### Point defects in crystals that contain indium: defect formation energy and density of states near the Fermi level

We calculated the defect formation energy and density of states near the Fermi level of 14 point defects in crystals that contain indium with r2SCAN, using VASP 6.6.1. The table shows the results.

| crystal | crystal structure | defect | defect formation energy (eV) | DOS within 0.4 eV of the Fermi level (states/eV per atom) |
|---|---|---|---|---|
| Sc6In2O | Fm-3m | O vacancy, cell of 35 atoms | 6.507 | 1.050 |
| Zr3InN2 | P6_3/mmc | Zr-on-In antisite, cell of 36 atoms | 0.645 | 0.442 |
| Ga2In2Sb3As | R3m | Ga vacancy (next to 1 As and 3 Sb), cell of 31 atoms | 2.748 | 0.249 |
| AlInIr6 | P4/mmm | Al-on-Ir antisite (next to 4 Al and 8 Ir), cell of 32 atoms | −1.492 | 0.907 |
| Y3InP4 | Pm-3m | Y-on-In antisite, cell of 32 atoms | −3.857 | 0.101 |
| Ac3In | P6_3/mmc | Ac vacancy, cell of 23 atoms | 0.586 | 1.070 |
| Ga3InSb2As2 | Pmm2 | In interstitial, cell of 33 atoms | 2.737 | 0.177 |
| InP | rock salt | In-on-P antisite, cell of 32 atoms | 0.252 | 0.330 |
| YInPt | P-62m | Pt vacancy (next to 6 In and 3 Y), cell of 26 atoms | 1.983 | 0.539 |
| InAg3 | P-3m1 | In-on-Ag antisite (next to 12 Ag), cell of 36 atoms | −0.354 | 0.296 |
| AlIn2SbP2 | P-3m1 | In vacancy, cell of 23 atoms | 0.604 | 0.326 |
| La4InTe3 | I4/mmm | Te vacancy (site 1 of 2), cell of 31 atoms | 4.683 | 0.534 |
| AlIn5Sb4N2 | Pm | N vacancy (site 1 of 2), cell of 23 atoms | 0.207 | 0.224 |
| Ga3In2Sb5 | R3m | Sb vacancy (site 1 of 5), cell of 29 atoms | 3.230 | 0.151 |

The density of states near the Fermi level does not follow the defect formation energy in any clear way for these crystals. The O vacancy in Sc6In2O has the highest defect formation energy in the table, 6.507 eV, and the Y-on-In antisite in Y3InP4 has the lowest, −3.857 eV. Each defect is neutral, and its energy is calculated for atoms exchanged with the pure elements.